Crystals of space group C2/m and their calculated formation energy and shear modulus

For 12 crystals of space group C2/m, the table reports formation energy and shear modulus as obtained from calculations with PBE+D3(BJ). These calculations were carried out in the unnamed plane-wave code.

```
crystal	formation energy (eV/atom)	shear modulus (GPa)
CaMg3Cl8	-2.130	11.4
Ga3SeS2	-0.669	20.0
HfPt3Se8	-0.533	21.7
ZrHf2Te2S4	-1.383	22.5
Hf3SnSe2S6	-1.282	22.6
HfPt2Se6	-0.640	24.7
BiSbSe3	-0.334	24.7
P2S3	-0.146	25.9
Zr3Se4S2	-1.454	26.5
P2Se3	-0.010	26.9
HfTaSi2O8	-2.758	30.5
MgCdH4O4	-1.414	30.9
```

The formation energy ranges from -2.758 eV/atom for HfTaSi2O8 to -0.010 eV/atom for P2Se3. The table shows no clear relation between the shear modulus and the formation energy.